Calculated change in volume per atom and density of states near the Fermi level of point defects in crystals that contain tellurium

For 10 point defects in crystals that contain tellurium, the change in volume per atom and density of states near the Fermi level were calculated with PBE+D3(BJ), using VASP, and are listed below.

| crystal | crystal structure | defect | change in volume (%) | DOS within 0.4 eV of the Fermi level (states/eV per atom) |
|---|---|---|---|---|
| NbTe2 | C2/m | In-doped, cell of 27 atoms | 1.368 | 0.458 |
| In2Te3 | R-3m | 8.33% Bi | −0.103 | 0.402 |
| Ti2TeSe2S | P-3m1 | 8.33% P | −0.532 | 0.585 |
| Sn4Te3S5 | Cm | 25% Al | −4.705 | 0.297 |
| Sn4Te2Se5S | P3m1 | 16.7% Bi | 1.440 | 0.279 |
| V2TeSeS2 | P3m1 | 25% Sc | 5.935 | 0.545 |
| NbWTeSe3 | Pm | As-doped, cell of 24 atoms | −1.920 | 0.535 |
| PtTe | R-3m | 7.14% Sb | −0.151 | 0.454 |
| Sn4TeS7 | P3m1 | 25% Al | −6.498 | 0.316 |
| SnTeS | P3m1 | Cl-doped, cell of 24 atoms | 1.604 | 0.483 |

The change in volume per atom and the density of states near the Fermi level appear unrelated in these data. A mean density of states near the Fermi level of 0.344 states/eV per atom is found for the 4 crystals that contain tin, compared with 0.496 states/eV per atom for the rest.